For 9 crystals of space group Pmm2 we calculated the minimum direct gaps with LDA, running SIESTA, and the results are summarised below. All structures were relaxed with rVV10 before these calculations. Note on the columns: the mean atomic mass is taken from the formula, not calculated.

| crystal | minimum direct gap (eV) | mean atomic mass (u) |
|---|---|---|
| WMo3Te8 | 0.859 | 124.4 |
| GaB3P2N2 | 1.374 | 24.0 |
| NbPb2BiO6 | 1.588 | 81.2 |
| NbSn2BiO6 | 1.687 | 63.5 |
| SnPbO2 | 1.592 | 89.5 |
| Ca2NbBiO6 | 1.851 | 47.8 |
| Ba2NbBiO6 | 2.175 | 67.3 |
| Sr2NbBiO6 | 2.049 | 57.3 |
| GaB3As2N2 | 1.181 | 35.0 |

The largest minimum direct gap belongs to Ba2NbBiO6 (2.175 eV), the smallest minimum direct gap to WMo3Te8 (0.859 eV). The minimum direct gap and the mean atomic mass do not appear to be related here in any clear way. The 6 crystals that contain oxygen have a mean minimum direct gap of 1.824 eV, against 1.138 eV for the rest.